**Lattice parameter a and maximum zone-centre phonon frequency without LO shift in a set of crystals with the Heusler structure**

For 12 crystals with the Heusler structure, the lattice parameter a and maximum zone-centre phonon frequency without LO shift were obtained from PBEsol calculations carried out with VASP 6.6.1, and the results are collected in the following table.

| crystal | a (Å) | max. phonon at Γ, no LO shift (cm⁻¹) |
|---|---|---|
| AlCu2Ru | 5.8568 | 277 |
| AlNiRu2 | 5.8617 | 350 |
| ZnCu2Ge | 5.9664 | 164 |
| TiNi2Sn | 6.0383 | 217 |
| InNi2Ge | 6.0389 | 190 |
| TaGaRu2 | 6.1280 | 245 |
| MgZnPd2 | 6.1414 | 291 |
| Li2InAg | 6.3904 | 367 |
| Li2CdSb | 6.6992 | 293 |
| CuHg2Bi | 7.0614 | 81 |
| KLi2Sb | 7.1284 | 249 |
| SrCaHg2 | 7.6588 | 152 |

The lattice parameter a is largest for SrCaHg2, with 7.6588 Å, and smallest for AlCu2Ru, with 5.8568 Å. The values of the maximum zone-centre phonon frequency without LO shift and the lattice parameter a vary independently of each other in this table, as far as can be seen. For the 3 crystals that contain ruthenium, the lattice parameter a averages 5.9488 Å. The other crystals have a mean value of 6.5692 Å.